## Computed values of mean nearest-neighbour distance, minimum optical phonon frequency, maximum zone-centre phonon frequency without LO shift and formation energy for crystals that contain niobium

For this report, the mean nearest-neighbour distance, minimum optical phonon frequency, maximum zone-centre phonon frequency without LO shift and formation energy of 15 crystals that contain niobium were calculated with PET-MAD-S 1.6 using UPET, and the results are collected in the following table.

```
crystal      structure  mean nearest-neighbour distance (Å)  min. optical phonon at Γ (cm⁻¹)  max. phonon at Γ, no LO shift (cm⁻¹)  formation energy (eV/atom)
NbCuPtRu          P4mm                               2.6363                              109                                 230.1                      -0.353
HfNbGa6           C2/m                               2.6896                               74                                 238.8                      -0.376
NbV3Rh12         Im-3m                               2.6608                               97                                 250.0                      -0.451
NbW3        Cu3Au type                               2.8684                              119                                 257.8                       0.546
TaNbAs2           Imm2                               2.6180                              129                                 270.9                      -0.708
Hf2TaNbSi4        Pmmm                               2.6357                             -127                                 368.1                      -0.338
ZrTi2NbSi4        Pmmm                               2.6098                             -113                                 395.2                      -0.457
TiNbCN          P4/mmm                               2.1849                              184                                 540.9                      -1.273
NbMo3N4          P-3m1                               2.1825                               71                                 561.1                      -0.673
Hf2TiNb4N7        Imm2                               2.1740                             -121                                 582.4                      -1.514
TaNbB2           P-6m2                               2.2247                              184                                 586.1                      -0.157
Ta2Nb3C2N3        Amm2                               2.2331                               77                                 603.5                      -1.013
Nb2AlC        P6_3/mmc                               2.3535                               86                                 615.5                      -0.620
Ta5NbV2C8         P2/m                               2.1806                               66                                 704.4                      -0.683
NbB2            P6/mmm                               2.0091                              404                                 758.5                      -0.778
```

- The minimum optical phonon frequency ranges from -127 cm⁻¹ for Hf2TaNbSi4, which has the lowest minimum optical phonon frequency, up to 404 cm⁻¹ for NbB2, which has the highest minimum optical phonon frequency.
- In this table, the maximum zone-centre phonon frequency without LO shift and the minimum optical phonon frequency do not seem to be related in any clear way.
- In terms of maximum zone-centre phonon frequency without LO shift, Hf2TiNb4N7 and TaNbB2 are almost the same (582.4 cm⁻¹ against 586.1 cm⁻¹), whereas their minimum optical phonon frequency is clearly different (-121 cm⁻¹ against 184 cm⁻¹).
- A mean minimum optical phonon frequency of -58 cm⁻¹ is found for the 3 crystals that contain hafnium, against 118 cm⁻¹ for all the others.

In the table, a negative frequency stands for an imaginary one, which means that the structure is not stable in this form.